# Computed elastic constant C44, elastic constant C13 and density for crystals of four elements

This entry collects 6 crystals of four elements. For each one I list the elastic constant C44, elastic constant C13 and density, calculated in MACE 0.3.16 at the MACE-MPA-0 level.

```json
[
  {"crystal": "Fe7CoNi5Pd (P4mm)", "C44 (GPa)": 104.5, "C13 (GPa)": 135, "density (g/cm³)": 8.521},
  {"crystal": "Fe4CoNi2Cu (P4/mmm)", "C44 (GPa)": 103.2, "C13 (GPa)": 135, "density (g/cm³)": 8.272},
  {"crystal": "AlWMoC (P3m1)", "C44 (GPa)": 92.0, "C13 (GPa)": 137, "density (g/cm³)": 10.073},
  {"crystal": "PtSi5SnC5 (P3m1)", "C44 (GPa)": 74.7, "C13 (GPa)": 87, "density (g/cm³)": 5.668},
  {"crystal": "Li2Mg2Pb2O5 (P-3m1)", "C44 (GPa)": 48.5, "C13 (GPa)": 65, "density (g/cm³)": 6.839},
  {"crystal": "NbAlCO (P3m1)", "C44 (GPa)": 15.7, "C13 (GPa)": 135, "density (g/cm³)": 4.872}
]
```

As a rough rule, a higher elastic constant C44 comes with a higher density in these crystals. I note Fe7CoNi5Pd as an exception. Against AlWMoC, it has the higher elastic constant C44 (104.5 GPa against 92.0 GPa), while its density is lower (8.521 g/cm³ against 10.073 g/cm³). I get the lowest density for NbAlCO (4.872 g/cm³) and the highest density for AlWMoC (10.073 g/cm³).